For 10 crystals of three elements, we calculated the formation energy and maximum atomic spin moment with PBE, using VASP. The results are collected in the table below. Keep in mind that the mean atomic mass comes from the formula alone, not from the calculations.

| crystal | mean atomic mass (u) | formation energy (eV/atom) | max. spin moment of an atom (μB) |
|---|---|---|---|
| Nb2VRh9 (P6_3/mmc) | 96.9 | -0.46 | 0.00 |
| YNi4P2 (P4_2/mnm) | 55.1 | -0.84 | 0.00 |
| LuTiNi11 (Imm2) | 66.8 | -0.26 | 0.20 |
| MgVP2 (P6_3/mmc) | 34.3 | -0.52 | 0.68 |
| Ca5CdCo2 (I4/mcm) | 53.8 | 0.00 | 1.25 |
| V5Pd9As7 (Amm2) | 82.7 | -0.33 | 1.67 |
| VFe2Ni (R-3m) | 55.3 | -0.10 | 1.83 |
| Mn3Fe7Co4 (P4/mmm) | 56.5 | 0.01 | 2.78 |
| CrAgSe2 (R-3m) | 79.5 | -0.30 | 3.02 |
| Mn4InCd9 (Cmcm) | 96.2 | 0.21 | 3.55 |

As a rule, the formation energy tends to be higher where the maximum atomic spin moment is larger. Against the tendency, the formation energy of CrAgSe2 is lower than that of Ca5CdCo2 (-0.30 eV/atom against 0.00 eV/atom), even though CrAgSe2 has the larger maximum atomic spin moment (3.02 μB against 1.25 μB). For the 3 entries that contain nickel, the maximum atomic spin moment averages 0.68 μB. The remaining entries average 1.85 μB.